## Mean nearest-neighbour distance and longitudinal speed of sound of crystals that contain caesium, calculated values

Calculations with SCAN in VASP supply the mean nearest-neighbour distance and longitudinal speed of sound of the 6 crystals that contain caesium shown below.

```
crystal                     mean nearest-neighbour distance (Å)  longitudinal speed of sound (km/s)
CsI (rock salt)                                          3.8784                               2.057
CsF (rock salt)                                          2.9948                               3.026
CsHgCl3 (cubic perovskite)                               2.8754                               3.255
CsCuCl3 (cubic perovskite)                               2.6621                               4.201
CsCaCl3 (cubic perovskite)                               2.9157                               4.166
CsPbCl3 (cubic perovskite)                               3.0504                               3.177
```

The values of longitudinal speed of sound lie between 2.057 km/s, found for CsI, and 4.201 km/s, found for CsCuCl3. As a rule, the mean nearest-neighbour distance and the longitudinal speed of sound move in opposite directions in this table, although individual crystals may depart from this. An exception is found in CsCaCl3 and CsHgCl3. The mean nearest-neighbour distance of CsCaCl3 is larger (2.9157 Å against 2.8754 Å), but its longitudinal speed of sound, at 4.166 km/s, is higher than that of CsHgCl3, at 3.255 km/s. CsHgCl3 and CsCaCl3 have nearly the same mean nearest-neighbour distance (2.8754 Å and 2.9157 Å) but clearly different values of longitudinal speed of sound (3.255 km/s and 4.166 km/s).